## Crystals of three elements compared by volumes per atom

With r2SCAN in VASP, we calculate the volumes per atom of 11 crystals of three elements and list them below. The formula gives the mean atomic mass directly, independent of the calculations.

```json
[
  {"crystal": "VFeO3", "structure": "R3c", "volume per atom (Å³)": 10.00, "mean atomic mass (u)": 31.0},
  {"crystal": "CdTiO3", "structure": "cubic perovskite", "volume per atom (Å³)": 11.42, "mean atomic mass (u)": 41.7},
  {"crystal": "GeSn2Pb7", "structure": "Imm2", "volume per atom (Å³)": 38.55, "mean atomic mass (u)": 176.0},
  {"crystal": "ZrHfSi3", "structure": "Cc", "volume per atom (Å³)": 16.23, "mean atomic mass (u)": 70.8},
  {"crystal": "NiRuGe2", "structure": "P4/mmm", "volume per atom (Å³)": 13.15, "mean atomic mass (u)": 76.3},
  {"crystal": "Zr5Sn3O", "structure": "P6_3/mcm", "volume per atom (Å³)": 19.77, "mean atomic mass (u)": 92.0},
  {"crystal": "Ti4Si7Ge", "structure": "C2", "volume per atom (Å³)": 14.21, "mean atomic mass (u)": 38.4},
  {"crystal": "In3As2N", "structure": "P3m1", "volume per atom (Å³)": 23.89, "mean atomic mass (u)": 84.7},
  {"crystal": "ZrHfSi2", "structure": "Pmn2_1", "volume per atom (Å³)": 17.27, "mean atomic mass (u)": 81.5},
  {"crystal": "CuAu2Sn3", "structure": "P6_3/mmc", "volume per atom (Å³)": 21.47, "mean atomic mass (u)": 135.6},
  {"crystal": "K5NaSb2", "structure": "P3m1", "volume per atom (Å³)": 41.06, "mean atomic mass (u)": 57.8}
]
```

The volume per atom ranges from 10.00 Å³ for VFeO3 to 41.06 Å³ for K5NaSb2. Where the mean atomic mass is higher, the volume per atom tends to be larger too. Compare Zr5Sn3O and K5NaSb2. The mean atomic mass of Zr5Sn3O is higher, 92.0 u against 57.8 u, but its volume per atom is smaller: 19.77 Å³ against 41.06 Å³. On average, the volume per atom is 13.73 Å³ for the 3 crystals that contain oxygen and 23.23 Å³ for the others.